This table gives the maximum shift of a host atom, outward shift of the neighbours and defect formation energy of 14 point defects in crystals that contain gallium, as obtained from PBEsol calculations carried out in the unnamed code.

| crystal | crystal structure | defect | max. shift of a host atom (Å) | mean outward shift of neighbours (Å) | defect formation energy (eV) |
|---|---|---|---|---|---|
| AlGa2InO6 | R3 | O vacancy (site 1 of 2), cell of 39 atoms | 0.49 | -0.1 | 4.138 |
| ZnGaAgSe3 | Cm | Se-on-Ag antisite, cell of 36 atoms | 0.46 | 0.1 | 1.601 |
| Ga6PN5 | Cm | N vacancy (site 2 of 5), cell of 23 atoms | 0.44 | -0.1 | 2.785 |
| Zn3Ga2Se6 | R3 | Ga vacancy (site 1 of 2), cell of 43 atoms | 0.29 | -0.2 | 4.127 |
| Sr2AlGa3Au4 | P-4m2 | Ga vacancy (5-fold site), cell of 29 atoms | 0.28 | -0.1 | 1.360 |
| Ga3Pt2 | P-3m1 | Ga vacancy (11-fold site), cell of 29 atoms | 0.24 | -0.1 | 0.535 |
| Ga2HgSe4 | I-4 | Hg-on-Ga antisite (site 1 of 2), cell of 35 atoms | 0.22 | 0.2 | 1.964 |
| Ga7Sb4As3 | Cm | As-on-Ga antisite (site 1 of 7), cell of 28 atoms | 0.21 | 0.1 | 1.475 |
| AlGa | Pm | Ga vacancy (next to 9 Al and 3 Ga), cell of 31 atoms | 0.16 | -0.1 | 0.529 |
| Al3Ga3SbAs5 | P3m1 | As-on-Sb antisite, cell of 48 atoms | 0.16 | -0.1 | -0.575 |
| Al3Ga2InAs2P4 | P1 | In-on-Al antisite (site 3 of 3), cell of 36 atoms | 0.14 | 0.1 | 0.730 |
| Ga3In5Ir4 | P-43m | Ga-on-In antisite (site 3 of 3), cell of 48 atoms | 0.14 | -0.1 | -0.674 |
| GaNi7P2 | I4/mmm | Ni vacancy (12-fold site), cell of 49 atoms | 0.03 | 0.0 | 1.105 |
| Al4Ga2Sb5As | P3m1 | Ga-on-Al antisite (site 3 of 4), cell of 36 atoms | 0.01 | 0.0 | 0.210 |

Looking down the table, one sees that the defect formation energy mostly follows the maximum shift of a host atom: crystals with a larger maximum shift of a host atom usually have a higher defect formation energy. A comparison of the As-on-Sb antisite in Al3Ga3SbAs5 with the Ni vacancy in GaNi7P2 runs against this tendency: the As-on-Sb antisite in Al3Ga3SbAs5 has a larger maximum shift of a host atom (0.16 Å against 0.03 Å), and yet its defect formation energy, -0.575 eV, is lower than the 1.105 eV of the Ni vacancy in GaNi7P2. Here, too, the tendency does not hold for the Se-on-Ag antisite in ZnGaAgSe3 compared with the Ga vacancy in Zn3Ga2Se6. With 0.46 Å, the Se-on-Ag antisite in ZnGaAgSe3 has the larger maximum shift of a host atom of the two (against 0.29 Å for the Ga vacancy in Zn3Ga2Se6), but its defect formation energy, 1.601 eV, is lower than that of the Ga vacancy in Zn3Ga2Se6, 4.127 eV. Defect energies are for neutral defects, with atoms exchanged with the pure elements.